For 19 crystals that contain gold, the transverse speed of sound, longitudinal speed of sound, Young's modulus and density were computed with PET-OMAD-S using UPET 0.3.1, and the results are collected in the following table.

| crystal | structure | transverse speed of sound (km/s) | longitudinal speed of sound (km/s) | Young's modulus (GPa) | density (g/cm³) |
|---|---|---|---|---|---|
| Ca4InAuN2 | Amm2 | 2.3 | 4.1 | 67 | 5.117 |
| K2AuBi | Cmcm | 1.1 | 2.1 | 18 | 5.878 |
| In2Au2Te3S | C2 | 1.4 | 2.8 | 40 | 7.286 |
| MgAu2SnSe4 | C2/m | 1.4 | 3.1 | 41 | 7.656 |
| TiAlAu | half-Heusler | 2.8 | 5.2 | 167 | 8.172 |
| Sc3AuRh2 | P-3m1 | 2.0 | 4.5 | 96 | 8.736 |
| In7Cu2Ag2Au | P2 | 1.0 | 3.0 | 27 | 9.308 |
| Zr3Au | Pm-3n | 2.5 | 4.5 | 155 | 9.680 |
| Ti2CuAu | P4mm | 2.6 | 4.8 | 173 | 9.790 |
| CuAuSb2 | P-3m1 | 1.5 | 3.5 | 66 | 10.023 |
| Nb6AuPt | Pm-3 | 2.4 | 4.9 | 180 | 11.523 |
| TiAu | P4/nmm | 2.4 | 4.4 | 179 | 12.400 |
| HfAlAu2 | Heusler | 1.2 | 3.5 | 59 | 14.253 |
| LuAu | CsCl type | 1.5 | 3.1 | 92 | 14.546 |
| ZnNiAu2 | P4/mmm | 1.8 | 3.9 | 136 | 15.032 |
| Zn3Cu2Au7 | P-62m | 1.3 | 3.4 | 73 | 15.213 |
| Au6GeSn | Pmm2 | 1.1 | 3.1 | 54 | 16.015 |
| CuAu3 | Cu3Au type | 1.4 | 3.4 | 97 | 17.378 |
| TaAu | P4/mmm | 2.1 | 4.1 | 208 | 18.601 |

Of the crystals listed, TaAu has the highest Young's modulus, 208 GPa, and K2AuBi has the lowest Young's modulus, 18 GPa. In general, the Young's modulus is higher where the longitudinal speed of sound is higher. This does not hold for Ca4InAuN2 compared with CuAu3. With a higher longitudinal speed of sound, 4.1 km/s versus 3.4 km/s, Ca4InAuN2 nonetheless has a lower Young's modulus, 67 GPa versus 97 GPa. Similarly, the results for TiAlAu and TaAu do not fit the tendency. With 5.2 km/s and 4.1 km/s, respectively, the longitudinal speed of sound is higher for TiAlAu, but the Young's modulus of TiAlAu, 167 GPa, is lower than that of TaAu, 208 GPa.